The table lists the Poisson's ratio and lattice parameter a of 10 crystals of space group Pa-3, all calculated with rVV10 in the unnamed plane-wave code.

```json
[
  {"crystal": "PdSe2", "Poisson's ratio": 0.40, "a (Å)": 6.3356},
  {"crystal": "Te2C", "Poisson's ratio": 0.36, "a (Å)": 7.4715},
  {"crystal": "ZrTe2", "Poisson's ratio": 0.34, "a (Å)": 7.2117},
  {"crystal": "CS2", "Poisson's ratio": 0.33, "a (Å)": 6.7460},
  {"crystal": "Se2C", "Poisson's ratio": 0.33, "a (Å)": 7.0288},
  {"crystal": "CO2", "Poisson's ratio": 0.31, "a (Å)": 5.5059},
  {"crystal": "WTe2", "Poisson's ratio": 0.30, "a (Å)": 6.7701},
  {"crystal": "MoSe2", "Poisson's ratio": 0.29, "a (Å)": 6.3612},
  {"crystal": "MoTe2", "Poisson's ratio": 0.28, "a (Å)": 6.8399},
  {"crystal": "VTe2", "Poisson's ratio": 0.23, "a (Å)": 6.8160}
]
```

Looking at lattice parameter a, the range runs from 5.5059 Å for CO2 up to 7.4715 Å for Te2C. There is no clear pattern between lattice parameter a and Poisson's ratio across these crystals. For the 5 crystals that contain tellurium, the mean lattice parameter a comes to 7.0218 Å. The others average 6.3955 Å.